The table below collects the formation energy and band gap for 12 crystals that contain phosphorus, computed with r2SCAN in GPAW. The mean atomic mass column isn't a calculated result, since it simply follows from the formula.

| crystal | mean atomic mass (u) | formation energy (eV/atom) | band gap (eV) |
|---|---|---|---|
| YP6 (Pm-3m) | 39 | 0.958 | 0.0 |
| SiP2C (P2_1) | 26 | 0.461 | 0.0 |
| In2AsP (Imm2) | 84 | -0.124 | 0.0 |
| Al4B4SbAsP6 (Imm2) | 33 | -0.192 | 0.2 |
| Al4As3P (Pm-3m) | 45 | -0.282 | 0.0 |
| Al2BAsP2 (I-4m2) | 34 | -0.352 | 1.0 |
| Al4InSb2P3 (Cm) | 56 | -0.456 | 1.2 |
| RuP4 (P2_1/c) | 45 | -0.508 | 0.9 |
| Al2InPN2 (P3m1) | 38 | -0.561 | 0.0 |
| Al2PN (R3m) | 25 | -0.796 | 0.0 |
| Al3P2N (Pm) | 26 | -0.809 | 0.9 |
| CaAgP (P-62m) | 60 | -0.870 | 0.0 |

If we look down the formation energy column, YP6 has the highest formation energy, 0.958 eV/atom, while CaAgP has the lowest formation energy, -0.870 eV/atom. As for band gap and formation energy, I can't see a clear link between them in these numbers. On average, the 3 crystals that contain nitrogen come to a formation energy of -0.722 eV/atom, while the remaining crystals average -0.152 eV/atom.